For each of 16 crystals that contain nickel, the table records the mean nearest-neighbour distance, density and Poisson's ratio as calculated with HSE06 in the unnamed code.

```
crystal     structure  mean nearest-neighbour distance (Å)  density (g/cm³)  Poisson's ratio
Ta4NiPt          I422                               2.6193           16.394            0.299
Ta2Ni          I4/mcm                               2.5561           15.071            0.317
NiAu2Sn        P4/mmm                               2.7894           14.198            0.436
InNiCuPd         Pmmm                               2.6621            9.986            0.320
Ni2Mo            Immm                               2.5122            9.939            0.316
NiIrSi2        Pmc2_1                               2.3195            9.825            0.292
CrNi4            I4/m                               2.4233            9.129            0.331
GaNi4Ge3        Im-3m                               2.5191            8.812            0.440
InNiSn         I4/mmm                               2.6953            8.394            0.282
Al4CoNi2Ir       Pmmm                               2.4836            8.184            0.275
NiB              Cmcm                               1.9416            7.369            0.309
ZrTiNi2Ge2      P-4m2                               2.4691            7.090            0.255
Al4Ni3Ru       P4/mmm                               2.4994            6.594            0.277
SrTiNiAs2       I-4m2                               2.6267            5.646            0.317
SrNiF6           R-3m                               1.8772            4.361            0.330
Al8CoNi3        Pm-3m                               2.4188            4.199            0.322
```

Sorting the crystals by Poisson's ratio leaves the density without any clear pattern. NiAu2Sn and GaNi4Ge3 have almost the same Poisson's ratio (0.436 and 0.440), but their densities differ clearly: 14.198 g/cm³ against 8.812 g/cm³. At one end of the range stands GaNi4Ge3, with a Poisson's ratio of 0.440. At the other stands ZrTiNi2Ge2, with 0.255.